Calculated band gap and formation energy for crystals that contain gallium

The band gap and formation energy below were calculated for 10 crystals that contain gallium with PBE, using Quantum ESPRESSO. The mean atomic mass is not a calculated result but follows from the formula. The PBE band gaps should be read as underestimates, since they are usually smaller than measured.

| crystal | band gap (eV) | formation energy (eV/atom) | mean atomic mass (u) |
|---|---|---|---|
| Ga4As3N (Cmmm) | 0.00 | 0.1925 | 65 |
| Al3Ga3Sb2As4 (Pm) | 0.00 | -0.2981 | 69 |
| GaInSbAs (Pmm2) | 0.00 | -0.1776 | 95 |
| GaHO2 (Pa-3) | 2.39 | -1.4029 | 26 |
| Al2GaP3 (Imm2) | 1.65 | -0.5654 | 36 |
| YAlGa2N4 (Cmm2) | 1.59 | -0.8309 | 39 |
| AlGa6InN8 (P-42m) | 1.40 | -0.4900 | 42 |
| Ga6SbAs3PN (Cm) | 0.00 | -0.1886 | 67 |
| Ga5SbAs4 (R3m) | 0.00 | -0.2889 | 77 |
| GaInN2 (Pna2_1) | 0.50 | -0.1729 | 53 |

Of all entries, Ga4As3N has the highest formation energy (0.1925 eV/atom) and GaHO2 the lowest formation energy (-1.4029 eV/atom). A larger band gap tends to go with a lower formation energy. Not all crystals follow this. GaInN2 has a larger band gap than Al3Ga3Sb2As4 (0.50 eV against 0.00 eV) but a higher formation energy (-0.1729 eV/atom against -0.2981 eV/atom). Mean formation energy: -0.1521 eV/atom for the 5 crystals that contain arsenic, -0.6924 eV/atom for the others.